### Minimum direct gaps for a set of crystals that contain oxygen

Calculated with r2SCAN in VASP, the minimum direct gaps of 11 crystals that contain oxygen are summarized in the following table. The crystal structures used here had previously been relaxed with PBE. The mean atomic mass is not a calculated quantity but follows directly from the chemical formula.

| crystal | structure | mean atomic mass (u) | minimum direct gap (eV) |
|---|---|---|---|
| Ba4NaSb3O | I4/mcm | 105.95 | 1.2 |
| HfSnPb2O6 | R3m | 80.76 | 3.5 |
| ScHf2TaO8 | I-4 | 59.24 | 4.4 |
| GaIn3O6 | Cm | 51.02 | 1.6 |
| SnO2 | I-4 | 50.24 | 2.8 |
| GaInCu2O4 | P-6m2 | 46.95 | 1.2 |
| LiGaO2 | P4/mmm | 27.17 | 1.5 |
| LaH3O3 | P6_3/m | 27.13 | 4.2 |
| ScAlO3 | I4/mcm | 23.99 | 3.2 |
| Mg6SiO8 | P6_3mc | 20.13 | 1.2 |
| CO2 | P6_222 | 14.67 | 6.8 |

Comparing the minimum direct gap with the mean atomic mass across the table reveals no clear trend.